### Distance to the site's neighbours, substitution energy and density of states near the Fermi level for a set of lithium-doped crystals

This table gives calculated values of distance to the site's neighbours, substitution energy and density of states near the Fermi level for 10 lithium-doped crystals. The calculations were done with PBEsol in the unnamed code.

| crystal | crystal structure | defect | mean distance to neighbours (Å) | substitution energy (eV) | DOS within 0.4 eV of the Fermi level (states/eV per atom) |
|---|---|---|---|---|---|
| Mn2CrTe3 | C2/m | Li-doped, cell of 24 atoms | 2.85 | -1.9 | 0.56 |
| CoPtO2 | R-3m | Li-doped, cell of 28 atoms | 1.94 | -1.3 | 0.58 |
| In2Ag9Sn | P2/m | Li-doped, cell of 24 atoms | 2.92 | -0.7 | 0.29 |
| Ag | P6_3/mmc | Li-doped, cell of 36 atoms | 2.85 | -0.6 | 0.28 |
| Cu3Ge | P6_3/mmc | Li-doped, cell of 24 atoms | 2.59 | -0.6 | 0.27 |
| Co | hcp | Li-doped, cell of 36 atoms | 2.46 | 0.8 | 1.02 |
| Ba3Al3Ga2 | P6_3/mmc | Li-doped, cell of 32 atoms | 2.71 | 1.2 | 0.51 |
| TiN | rock salt | Li-doped, cell of 32 atoms | 2.11 | 1.8 | 0.39 |
| LaAu | Cmcm | Li-doped, −0.5% biaxial strain in the (001) plane, cell of 24 atoms | 3.16 | 1.8 | 0.89 |
| NbN | WC type | Li-doped, cell of 36 atoms | 2.28 | 2.2 | 0.25 |

Of the crystals in the table, Li-doped NbN has the highest substitution energy, at 2.2 eV, and Li-doped Mn2CrTe3 has the lowest, at -1.9 eV. In this table, the density of states near the Fermi level and the substitution energy show no clear relation to each other.

Here the defects carry no charge, and atoms are taken from or given to the pure elements.